**The density and volume per atom of crystals of space group Ima2 that contain nitrogen**

Here are the density and volume per atom I calculated for 6 crystals of space group Ima2 that contain nitrogen, using LDA as implemented in VASP. The mean atomic mass follows from the formula of each crystal and is not one of the calculated results.

```
crystal	density (g/cm³)	volume per atom (Å³)	mean atomic mass (u)
Ta2NbN3	12.40	11.1	83
HfSnN2	8.35	16.2	81
GeSnN2	6.77	13.5	55
ZnSnN2	5.37	16.4	53
ZnGeN2	5.27	13.1	42
ZnSiN2	4.35	11.6	30
```

There is no exception at all to the rule that the crystals follow the same sequence in density as in mean atomic mass.

As is usual for LDA, the volumes are likely slightly too small and the densities therefore slightly too high.